**Calculated band gap and lattice parameter a for crystals with the wurtzite structure**

The band gap and lattice parameter a of 11 crystals with the wurtzite structure, calculated at the r2SCAN level with VASP, are listed in the table.

```
crystal	band gap (eV)	a (Å)
CdTe	1.200	4.63
CdSe	1.088	4.34
YSe	0.000	4.24
MnS	0.901	4.01
BSb	0.969	3.70
CdO	0.161	3.66
NbAs	0.000	3.49
TaP	0.000	3.45
NbN	0.000	3.18
PtGe	0.000	3.18
WP	0.000	3.05
```

Among the crystals listed, CdTe exhibits the largest lattice parameter a, at 4.63 Å, while WP exhibits the smallest, at 3.05 Å. Crystals with a larger lattice parameter a tend to show a larger band gap as well. This tendency is not followed by YSe and CdO. Although the lattice parameter a of YSe is larger (4.24 Å against 3.66 Å), its band gap of 0.000 eV is smaller than the 0.161 eV of CdO.